The band gap and formation energy given here for 16 crystals that contain scandium are results of PBE calculations run in VASP. The mean atomic mass is not a result of the calculations but follows from the formula.

```
crystal      structure  band gap (eV)  formation energy (eV/atom)  mean atomic mass (u)
Sc2GaBBi4         P3m1            0.0                       0.233                125.80
ScBN2             Pmmn            0.0                      -0.825                 20.95
Lu2ScCd9         P-3m1            0.0                      -0.193                117.22
NaScBi2P2           Pm            0.0                      -0.363                 91.31
ScZr2Ru3P3        Amm2            0.0                      -1.141                 69.28
Mg2Sc         I4_1/amd            0.0                       0.001                 31.19
K2ScTa2O8       P4/mmm            0.0                      -2.312                 47.16
Sc4GaN5           C2/m            0.5                      -1.496                 31.96
ScAlGa2N4         Cmm2            1.4                      -0.725                 33.43
YScAlInN4         P2/m            1.5                      -1.017                 41.46
Sc2AlGaInN5         Cm            1.7                      -0.861                 37.15
Na3ScI6          Fm-3m            2.2                      -1.210                 87.53
Sc3Al2InN6          Cm            2.4                      -1.240                 32.31
ScAlN2          Pna2_1            3.0                      -1.504                 24.99
LuScF6           P-3m1            5.8                      -3.969                 41.74
ScF3              R-3c            6.1                      -3.968                 25.49
```

The highest formation energy in the table belongs to Sc2GaBBi4, at 0.233 eV/atom, and the lowest to LuScF6, at -3.969 eV/atom. Crystals with a higher formation energy tend to have a smaller band gap. Compared with K2ScTa2O8, Sc2AlGaInN5 goes against the tendency. Its formation energy is higher (-0.861 eV/atom against -2.312 eV/atom), but its band gap is larger (1.7 eV against 0.0 eV). The band gaps from PBE usually fall below the measured band gaps.